This table gives 9 crystals of space group Fm-3m that contain oxygen and their lattice parameter a, longitudinal speed of sound, Debye temperature and bulk modulus. All values come from PBEsol calculations run in the unnamed code. Whether all of these crystals can be made is not shown by such calculations. Some of them exist only on paper.

| crystal | a (Å) | longitudinal speed of sound (km/s) | elastic Debye temperature (K) | bulk modulus (GPa) |
|---|---|---|---|---|
| BaSrTi2O6 | 7.8646 | 7.727 | 651.83 | 183 |
| BaSrGe2O6 | 7.7180 | 7.042 | 621.31 | 171 |
| BaSrHf2O6 | 8.2649 | 6.232 | 494.89 | 170 |
| Ba2HfTaO6 | 8.2249 | 5.948 | 454.86 | 182 |
| Sr2TiRuO6 | 7.7909 | 7.419 | 602.30 | 190 |
| BaSrZr2O6 | 8.3122 | 7.086 | 553.56 | 164 |
| Ba2TaGaO6 | 8.0289 | 6.039 | 477.18 | 169 |
| BaCaTi2O6 | 7.8201 | 8.123 | 683.80 | 185 |
| Ba2TaAsO6 | 8.2519 | 5.849 | 440.78 | 152 |

The bulk modulus and the lattice parameter a tend to move in opposite directions. A higher bulk modulus usually goes with a smaller lattice parameter a. Compare BaSrTi2O6 and BaSrGe2O6. The bulk modulus is 183 GPa for BaSrTi2O6 and 171 GPa for BaSrGe2O6. The lattice parameter a is 7.8646 Å for BaSrTi2O6 and 7.7180 Å for BaSrGe2O6. So BaSrTi2O6 has the higher bulk modulus but the larger lattice parameter a. Down the group, the bulk modulus changes direction: BaSrTi2O6 183 GPa, BaSrZr2O6 164 GPa, BaSrHf2O6 170 GPa. The bulk modulus ranges from 152 GPa for Ba2TaAsO6 to 190 GPa for Sr2TiRuO6.